What follows is a table of volume per atom and density for 12 crystals of space group P3m1, computed with GFN1-xTB in tblite. Mean atomic mass in the table comes from the formula, not from the calculations. These results say nothing about whether all the crystals can be made, and some of them exist only on paper.

| crystal | volume per atom (Å³) | density (g/cm³) | mean atomic mass (u) |
|---|---|---|---|
| Si8GeSn2C5 | 14.716 | 4.2 | 37.2 |
| Al2Ga2AsP3 | 21.973 | 3.4 | 45.2 |
| Al5GaP6 | 21.610 | 2.5 | 32.5 |
| Al2Ga6SbAs7 | 24.007 | 4.8 | 69.9 |
| Si4Ge7Sn5 | 26.103 | 4.8 | 75.9 |
| GaIn5P6 | 25.792 | 4.5 | 69.1 |
| Al2B6AsP7 | 14.228 | 3.0 | 25.7 |
| Al3Ga3As4P2 | 22.427 | 4.0 | 54.3 |
| AlGa7As8 | 23.733 | 4.9 | 69.7 |
| Al4In2As3P3 | 22.907 | 4.0 | 54.6 |
| Ti2CN | 9.532 | 5.3 | 30.4 |
| AlInAsP | 23.589 | 4.4 | 61.9 |

For Ti2CN the volume per atom is 9.532 Å³, the smallest in the set, whereas Si4Ge7Sn5 reaches 26.103 Å³, the largest. Mostly, the crystals with a larger volume per atom also show a higher mean atomic mass. Against the tendency, Al5GaP6 and Si8GeSn2C5 stand the other way round in mean atomic mass: Al5GaP6 has the larger volume per atom (21.610 Å³ vs. 14.716 Å³), but a mean atomic mass of 32.5 u, which is lower than 37.2 u. For the 6 entries that contain gallium, the mean volume per atom comes to 23.257 Å³. The remaining crystals average 18.512 Å³.